### Calculated mean nearest-neighbour distance and transverse speed of sound for crystals of two elements

The table lists mean nearest-neighbour distance and transverse speed of sound for 6 crystals of two elements, calculated at the PBEsol level with SIESTA.

```
crystal        mean nearest-neighbour distance (Å)  transverse speed of sound (km/s)
AlP (R-3m)                                    2.31                             4.266
RhSi (P2_13)                                  2.48                             3.383
SnS2 (Fd-3m)                                  2.59                             2.489
ZnTe (P6_422)                                 2.69                             2.096
AuPt (P4/mmm)                                 2.81                             1.413
La2P (I4/mmm)                                 3.08                             2.357
```

- The transverse speeds of sound span 1.413 km/s (AuPt) to 4.266 km/s (AlP).
- In general, the transverse speed of sound is lower where the mean nearest-neighbour distance is larger.
- The tendency does not hold for La2P and ZnTe. With a larger mean nearest-neighbour distance (3.08 Å against 2.69 Å), La2P still has a higher transverse speed of sound (2.357 km/s against 2.096 km/s).